## Calculated formation energy and mean nearest-neighbour distance of crystals of space group Pm

We look at the formation energy and mean nearest-neighbour distance of 7 crystals of space group Pm. The numbers are calculated, not measured. The method is PBE+D3(BJ), and the program is VASP. Unlike the other columns, the mean atomic mass is not computed. It is taken from the formula.

```
crystal      formation energy (eV/atom)  mean nearest-neighbour distance (Å)  mean atomic mass (u)
Sc2Sb2Te5Se                       -0.73                                 2.85                 105.0
VWMo2Te8                          -0.23                                 2.71                 120.6
TiRe2WTe8                         -0.17                                 2.71                 135.4
Hf2Sn2Te5S3                       -0.64                                 2.69                 110.7
TaW3Te5Se3                        -0.29                                 2.64                 133.9
ZrSnSe3S                          -0.86                                 2.62                  79.8
VW3Te2Se6                         -0.45                                 2.55                 111.0
```

Crystals with a higher formation energy mostly have a higher mean atomic mass as well. This is a tendency, not a strict rule. Compare VWMo2Te8 with TaW3Te5Se3. The formation energy of VWMo2Te8 is higher, -0.23 eV/atom against -0.29 eV/atom. But the mean atomic mass of VWMo2Te8 is lower, 120.6 u against 133.9 u. Consider the 4 crystals that contain tungsten. Their formation energy averages -0.29 eV/atom. For all other crystals, the average is -0.74 eV/atom. Of all crystals in the table, TiRe2WTe8 has the highest formation energy, at -0.17 eV/atom. The lowest formation energy belongs to ZrSnSe3S, at -0.86 eV/atom.